Distance to the site's neighbours and change in volume per atom of point defects in crystals that contain sulfur from calculation

Here you find 9 point defects in crystals that contain sulfur with their distance to the site's neighbours and change in volume per atom, each calculated with MACE-MPA-0+D3(BJ) in MACE.

```
crystal    crystal structure                                                            defect  mean distance to neighbours (Å)  change in volume (%)
ZrS3                  P2_1/m  N-doped, +2% biaxial strain in the (001) plane, cell of 32 atoms                            1.729                 -0.99
Zn2SeS                  P3m1                                                          12.5% Li                            2.399                  0.55
Ga4Te3S                 P3m1                                         P-doped, cell of 32 atoms                            2.410                  0.03
ZnS                   P6_3mc                  25% Cl, +2.4% biaxial strain in the (0001) plane                            2.529                  2.11
GaIn3S4                 P3m1                                        Sn-doped, cell of 32 atoms                            2.573                 -0.01
Ga3InS4                 P3m1                                                            25% Cl                            2.622                 -0.75
MgZnHg2S4               Pmm2                                                            25% As                            2.651                  2.02
Mg2SeS                  P3m1                                        Bi-doped, cell of 32 atoms                            2.727                  3.13
MoTeS                     Cm                                                          12.5% Bi                            2.957                  4.14
```

As the change in volume per atom rises, the distance to the site's neighbours tends to rise too. Compare Zn2SeS with 12.5% Li and Ga3InS4 with 25% Cl: the change in volume per atom is 0.55 % for Zn2SeS with 12.5% Li and -0.75 % for Ga3InS4 with 25% Cl, while the distance to the site's neighbours is 2.399 Å and 2.622 Å. So Zn2SeS with 12.5% Li has the larger change in volume per atom but a smaller distance to the site's neighbours.